The 10 films with (0001) faces below are listed with their surface energy, mean nearest-neighbour distance and work function, computed by LDA in GPAW.

```
crystal	crystal structure	film	surface energy (J/m²)	mean nearest-neighbour distance (Å)	work function (eV)
TaSi2(0001)	P6_222	10.9 Å	2.703	2.56	4.413
MoSi2(0001)	P6_222	13.1 Å	2.340	2.49	4.455
Mn3Ga(0001)	P6_3/mmc	4.0 Å	2.062	2.33	5.155
Hf(0001)	P6/mmm	10.1 Å	1.952	2.82	3.472
In3Ni2(0001)	P-3m1	15.7 Å	1.353	2.59	4.508
KMo3S3(0001)	P6_3/m	10.9 Å	1.275	2.52	4.675
Cu3Sn(0001)	P6_3/mmc	8.4 Å	1.215	2.57	4.927
Te(0001)	P3_121	15.9 Å	0.563	2.82	4.622
BaPb3(0001)	R-3m	5.7 Å	0.456	3.27	2.939
Tl3Pb(0001)	P6_3/mmc	5.6 Å	0.436	3.33	4.253
```

Crystals with a higher surface energy tend to have a smaller mean nearest-neighbour distance. An exception is Hf(0001): its surface energy is higher than that of Cu3Sn(0001) (1.952 J/m² against 1.215 J/m²), yet its mean nearest-neighbour distance is larger (2.82 Å against 2.57 Å). The surface energy ranges from 0.436 J/m² for Tl3Pb(0001) to 2.703 J/m² for TaSi2(0001).